Formation energy and density of crystals that contain phosphorus

The formation energy and density of 9 crystals that contain phosphorus in this table come from r2SCAN calculations in VASP 6.6.1.

| crystal | structure | formation energy (eV/atom) | density (g/cm³) |
|---|---|---|---|
| Hg2PCl | P3m1 | -0.1767 | 6.736 |
| YP | CsCl type | -1.2513 | 4.745 |
| AlBiAsP | R3m | -0.1497 | 5.203 |
| Ta2NbPN2 | Pm | -0.9857 | 10.632 |
| Nb2AsP | P1 | -0.9450 | 7.234 |
| AlIn5As5P | Pm | -0.4163 | 5.164 |
| TaP4 | P4/mmm | -0.2273 | 6.078 |
| Ga4InSb3P2 | Imm2 | -0.2702 | 5.192 |
| Al5As3P2 | I-4m2 | -0.6723 | 3.201 |

The highest formation energy belongs to AlBiAsP (-0.1497 eV/atom), the lowest to YP (-1.2513 eV/atom). Between the density and the formation energy of these crystals no clear connection appears.